Here are calculated values for 12 crystals that contain yttrium, covering volume per atom and maximum atomic spin moment, obtained with PBE using VASP. The mean atomic mass given in the table is derived from the formula alone.

| crystal | volume per atom (Å³) | max. spin moment of an atom (μB) | mean atomic mass (u) |
|---|---|---|---|
| Y3Ga9Fe2 (C2/m) | 17.69 | 1.73 | 71.9 |
| Y5Fe4Rh11B4 (P4/mmm) | 14.72 | 1.95 | 76.8 |
| Y12Fe6Pb (Im-3) | 24.57 | 1.44 | 84.7 |
| YGa3Ni (Pnma) | 17.51 | 0.00 | 71.4 |
| Y2ZrNi4Si6 (I4/mmm) | 16.18 | 0.00 | 51.7 |
| YCrAl3 (Pnma) | 19.02 | 2.31 | 44.4 |
| Y6Al7Fe16 (Fm-3m) | 15.81 | 1.82 | 55.7 |
| YCr4Si2 (P4_2/mnm) | 14.33 | 0.00 | 50.4 |
| KYMn2O6 (P-6m2) | 11.95 | 2.68 | 33.4 |
| LaY3Ni4Si4 (P4mm) | 18.38 | 0.02 | 62.7 |
| Y3Al2Fe6 (Im-3m) | 16.64 | 1.96 | 59.6 |
| YMnAs (Cmcm) | 19.88 | 3.16 | 72.9 |

Y3Ga9Fe2 and YGa3Ni are close in volume per atom (17.69 Å³ compared with 17.51 Å³) while their maximum atomic spin moment values, 1.73 μB and 0.00 μB, are well apart. The maximum atomic spin moment does not follow the volume per atom in any clear way in this set. Splitting the table, the 3 crystals that contain silicon come to a mean maximum atomic spin moment of 0.01 μB, and the others to 1.89 μB.